### Substitution energy and maximum gap near the Fermi level of selected point defects in crystals that contain rubidium

For 10 point defects in crystals that contain rubidium we give the substitution energy and maximum gap near the Fermi level. All values were computed with PBEsol using GPAW 26.7.0.

```
crystal   crystal structure                      defect  substitution energy (eV)  max. gap near the Fermi level (eV)
RbTlO                P4/nmm   N-doped, cell of 24 atoms                     4.829                                0.41
RbKSn2O3               R-3m  In-doped, cell of 28 atoms                     1.177                                0.75
RbAgO                I4/mmm  Co-doped, cell of 36 atoms                     0.035                                0.80
CsRbSCl6              F-43m   V-doped, cell of 36 atoms                    -4.556                                1.01
RbVF3      cubic perovskite  Sn-doped, cell of 40 atoms                     1.659                                1.05
Rb3CuO2              P2_1/c  Ba-doped, cell of 24 atoms                    -0.434                                1.21
Rb2SnBr6              Fm-3m  Ba-doped, cell of 36 atoms                    -1.885                                1.95
Rb2ICl               P4/mmm   S-doped, cell of 32 atoms                     3.153                                2.98
RbZnF3     cubic perovskite  Cd-doped, cell of 40 atoms                     0.631                                3.44
RbKAl2F8               Cmmm  Ga-doped, cell of 24 atoms                     3.717                                6.40
```

The maximum gap near the Fermi level does not follow the substitution energy in any evident way in these data.

Energies are given for neutral defects, taking the pure elements as the source and sink of atoms.